Table of work function and surface energy for films with (10-10) faces

The table lists 11 films with (10-10) faces with their work function and surface energy. We calculate all values with PBEsol in SIESTA 5.4.2.

| crystal | crystal structure | film | work function (eV) | surface energy (J/m²) |
|---|---|---|---|---|
| SiC(10-10) | NiAs type | 4.9 Å | 5.777 | 3.08 |
| Pd(10-10) | hcp | 4.7 Å | 5.405 | 1.75 |
| MgCd2O3(10-10) | P-3m1 | 11.2 Å | 4.975 | 2.18 |
| Cu5Pt(10-10) | P-3m1 | 6.8 Å | 4.815 | 2.19 |
| Ru(10-10) | hcp | 4.7 Å | 4.794 | 3.40 |
| PtBi(10-10) | NiAs type | 3.8 Å | 4.629 | 0.84 |
| TiMoN2(10-10) | P-3m1 | 7.4 Å | 4.091 | 2.44 |
| TiWN2(10-10) | P-3m1 | 9.9 Å | 3.741 | 1.75 |
| Ti3CN2(10-10) | P-3m1 | 7.8 Å | 3.618 | 3.50 |
| MgAl(10-10) | R-3m | 3.5 Å | 3.405 | 1.01 |
| CsC8(10-10) | P6/mmm | 8.6 Å | 2.303 | 2.76 |

The work function neither rises nor falls in any clear way with the surface energy here. CsC8(10-10) shows the smallest work function, 2.303 eV. SiC(10-10) shows the largest, 5.777 eV.